### Minimum direct gaps of crystals of three elements

I calculated the minimum direct gaps of 13 crystals of three elements with WC. The program used was GPAW. The results are collected in the table. Before these calculations, all structures were relaxed with PBE. The mean atomic mass follows from the formula alone. No calculation was needed for it.

| crystal | minimum direct gap (eV) | mean atomic mass (u) |
|---|---|---|
| Li2TiO3 (C2/c) | 3.231 | 18.29 |
| TiSiO4 (Pmc2_1) | 3.616 | 23.32 |
| Na5LiS6 (Amm2) | 1.506 | 26.19 |
| LiCuO (I4/mmm) | 1.723 | 28.83 |
| K4BeP2 (R-3m) | 1.119 | 32.48 |
| NaNbO3 (R-3) | 4.043 | 32.78 |
| NaNbO3 (cubic perovskite) | 2.337 | 32.78 |
| ZnSeO4 (P2/c) | 0.571 | 34.72 |
| ZrHfO4 (P-4m2) | 4.260 | 55.62 |
| Ga2InP3 (Cm) | 0.699 | 57.86 |
| SrHfO3 (I4/mcm) | 4.043 | 62.82 |
| Ta2PbO6 (R3) | 3.134 | 73.90 |
| SnPbO3 (cubic perovskite) | 1.961 | 74.78 |

Knowing the mean atomic mass of a crystal in this table does not help much to guess its minimum direct gap. The largest minimum direct gap in the table belongs to ZrHfO4 (4.260 eV). The smallest minimum direct gap belongs to ZnSeO4 (0.571 eV).